Listed below are 6 crystals that contain ruthenium together with their mean nearest-neighbour distance, formation energy and density of states near the Fermi level, as obtained from calculations with PBE in VASP 6.6.1.

```
crystal,mean nearest-neighbour distance (Å),formation energy (eV/atom),DOS within 0.2 eV of the Fermi level (states/eV per atom)
NiPtRuSi6 (P3m1),2.4006,-0.369,0.26
Al2NiAgRu (I4mm),2.5231,-0.232,0.50
Co3Ru (Cmmm),2.5407,0.153,1.57
NiRu5 (P-6m2),2.6122,0.043,1.00
V6RuGe (Pm-3),2.4340,-0.296,0.91
Al3Co2CuRu2 (P2/m),2.5128,-0.353,0.96
```

Of all crystals listed, Co3Ru shows the highest formation energy (0.153 eV/atom). At the other end of the range stands NiPtRuSi6, with -0.369 eV/atom. As a rule, though not without exceptions, a higher formation energy is accompanied by a larger mean nearest-neighbour distance. The trend does not hold for all pairs. The formation energy of Co3Ru is higher than that of NiRu5 (0.153 eV/atom against 0.043 eV/atom), but its mean nearest-neighbour distance is smaller (2.5407 Å against 2.6122 Å).